This table holds calculated net spin moments per atom of 11 crystals that contain caesium. Method: HSE06, program: VASP 6.6.1. The crystal structures were relaxed beforehand with PBE. The atomic mass column is taken from the chemical formula alone.

<table>
<tr><th>crystal</th><th>structure</th><th>mean atomic mass (u)</th><th>net moment per atom (μB)</th></tr>
<tr><td>CsNiP3O9</td><td>R3</td><td>30.6</td><td>0.143</td></tr>
<tr><td>Cs2TiAgF6</td><td>Fm-3m</td><td>53.6</td><td>0.100</td></tr>
<tr><td>Cs2MoCl6</td><td>Fm-3m</td><td>63.8</td><td>0.222</td></tr>
<tr><td>Cs2CrAgCl6</td><td>P-3m1</td><td>63.8</td><td>0.300</td></tr>
<tr><td>Cs2TlFeF6</td><td>Fm-3m</td><td>64.0</td><td>0.500</td></tr>
<tr><td>Cs2TlNiF6</td><td>Fm-3m</td><td>64.3</td><td>0.100</td></tr>
<tr><td>Cs2VBiO4</td><td>C2</td><td>73.7</td><td>0.250</td></tr>
<tr><td>Cs2Ni2I3Cl3</td><td>Cm</td><td>87.0</td><td>0.400</td></tr>
<tr><td>Cs3CoBr5</td><td>I4/mcm</td><td>95.2</td><td>0.333</td></tr>
<tr><td>CsFeTe2</td><td>C2/c</td><td>111.0</td><td>0.000</td></tr>
<tr><td>CsMnI3</td><td>P6_3/mmc</td><td>113.7</td><td>0.000</td></tr>
</table>

Between the mean atomic mass and the net spin moment per atom of these crystals no clear connection appears. A similar mean atomic mass need not mean a similar net spin moment per atom. Cs2TlFeF6 has 64.0 u and 0.500 μB, Cs2TlNiF6 has 64.3 u and 0.100 μB.